Computed elastic constant C12, elastic constant C33 and maximum zone-centre phonon frequency without LO shift for crystals that contain oxygen

In the following table, 16 crystals that contain oxygen are compared by their elastic constant C12, elastic constant C33 and maximum zone-centre phonon frequency without LO shift, as calculated with LDA in VASP 6.6.1.

```
crystal	C12 (GPa)	C33 (GPa)	max. phonon at Γ, no LO shift (cm⁻¹)
CaZnO2 (P3m1)	90.29	134	542.1
CaZrO3 (P3m1)	182.16	181	630.1
Mg2ZnCdO4 (P3m1)	109.93	205	647.1
YTaO4 (I-4m2)	99.05	211	722.2
ZnO (wurtzite)	140.03	239	555.4
MgSnO3 (R-3)	137.75	245	632.9
ScGaIn2O6 (R3)	171.70	256	635.9
ScAlO3 (R3c)	195.17	261	718.5
Ba2TaAlO6 (P4/mmm)	112.54	266	717.0
Ba2ScTaO6 (P4/mmm)	95.32	295	763.3
Sr2ZrPbO6 (P4/mmm)	136.79	314	806.1
TiSnPb2O6 (P4/mmm)	134.36	321	797.7
ZrGe2SnO6 (P4/mmm)	176.29	344	874.6
Ca2TaAlO6 (P4/mmm)	94.56	353	845.7
LaScO3 (P-6m2)	111.38	359	664.8
HfO2 (rutile)	217.65	516	817.5
```

A higher maximum zone-centre phonon frequency without LO shift tends to go with a higher elastic constant C33, although the relation is not strict. Compared with LaScO3, Ba2ScTaO6 has a higher maximum zone-centre phonon frequency without LO shift (763.3 cm⁻¹ versus 664.8 cm⁻¹) but a lower elastic constant C33 (295 GPa versus 359 GPa), contrary to the general pattern. The elastic constant C33 of Sr2ZrPbO6 is 314 GPa, that of HfO2 is 516 GPa, even though their maximum zone-centre phonon frequency without LO shift is nearly identical (806.1 cm⁻¹ and 817.5 cm⁻¹).